## Calculated band gap and formation energy of crystals of space group P321 that contain fluorine

For 9 crystals of space group P321 that contain fluorine, the following table gives the band gap and formation energy as calculated with PBEsol in VASP 6.6.1. We take the mean atomic mass directly from the formula rather than from the calculations.

| crystal | band gap (eV) | formation energy (eV/atom) | mean atomic mass (u) |
|---|---|---|---|
| LiAu2F6 | 0.0 | -1.28 | 57 |
| LiAg2F6 | 0.0 | -1.47 | 37 |
| Na2LiF6 | 0.0 | -1.60 | 19 |
| Li2PbF6 | 3.4 | -2.41 | 37 |
| LiIn2F6 | 0.0 | -2.43 | 39 |
| InF3 | 3.8 | -2.49 | 43 |
| Li2SnF6 | 5.4 | -2.74 | 27 |
| Li2GeF6 | 6.3 | -2.77 | 22 |
| Li2SiF6 | 8.3 | -3.17 | 17 |

The series Li2SiF6 8.3 eV, Li2GeF6 6.3 eV, Li2SnF6 5.4 eV, Li2PbF6 3.4 eV replaces one element by the next one down its group, and the band gap decreases at every step. The band gap and the formation energy largely run against each other: a larger band gap usually comes with a lower formation energy. An exception is Li2PbF6: its band gap of 3.4 eV is larger than that of LiIn2F6 (0.0 eV), while its formation energy of -2.41 eV/atom is higher than that of LiIn2F6 (-2.43 eV/atom).